### The entropy at 298 K, elastic constant C44, effective electron mass and transverse speed of sound of some crystals that contain silicon

This table covers 6 crystals that contain silicon. For each one it gives the entropy at 298 K, elastic constant C44, effective electron mass and transverse speed of sound. We calculated these with PBEsol, using VASP 6.6.1.

| crystal | entropy at 298 K (J/(K·mol of atoms)) | C44 (GPa) | electron mass (mₑ) | transverse speed of sound (km/s) |
|---|---|---|---|---|
| SiSe2 (P4_12_12) | 34.27 | 27.1 | 0.51 | 2.0 |
| SrAlSiH (P3m1) | 22.37 | 44.7 | 0.24 | 3.7 |
| Si5Sn3 (P-43m) | 28.44 | 52.0 | 0.17 | 3.2 |
| HfPdSi (half-Heusler) | 30.21 | 83.6 | 0.65 | 2.6 |
| HfPtSi (half-Heusler) | 31.36 | 86.6 | 1.05 | 2.4 |
| CrSi2 (P6_422) | 17.38 | 160.2 | 0.81 | 5.7 |

The effective electron mass is largest for HfPtSi, at 1.05 mₑ. It is smallest for Si5Sn3, at 0.17 mₑ. The elastic constant C44 and the effective electron mass tend to rise together. A crystal with a higher elastic constant C44 usually has a larger effective electron mass too. Si5Sn3 and SiSe2 go against this trend. The elastic constant C44 of Si5Sn3 is higher (52.0 GPa against 27.1 GPa). But its effective electron mass is smaller (0.17 mₑ against 0.51 mₑ).